The table below lists static permittivity, density, volume per atom and refractive index for 6 crystals that contain lanthanum, calculated with PBEsol in Quantum ESPRESSO.

| crystal | structure | static relative permittivity | density (g/cm³) | volume per atom (Å³) | long-wavelength refractive index |
|---|---|---|---|---|---|
| LaOF | P4/nmm | 14.5 | 6.2 | 15.6 | 1.9 |
| LaOF | half-Heusler | 15.7 | 6.2 | 15.4 | 2.0 |
| LaGaO3 | R-3c | 33.6 | 7.3 | 11.7 | 2.2 |
| LaAlO3 | Imma | 26.0 | 6.6 | 10.8 | 2.2 |
| LaIO | P4/nmm | 12.3 | 6.0 | 26.0 | 2.2 |
| LaCuSeO | P4/nmm | 20.3 | 7.1 | 17.4 | 2.9 |

The highest density in the table belongs to LaGaO3 (7.3 g/cm³), the lowest to LaIO (6.0 g/cm³). Crystals with a higher static permittivity tend to have a higher density as well, though not in every case. Compare LaAlO3 and LaCuSeO: static permittivity 26.0 and 20.3, density 6.6 g/cm³ and 7.1 g/cm³. Here the crystal with the higher static permittivity has the lower density, against the trend.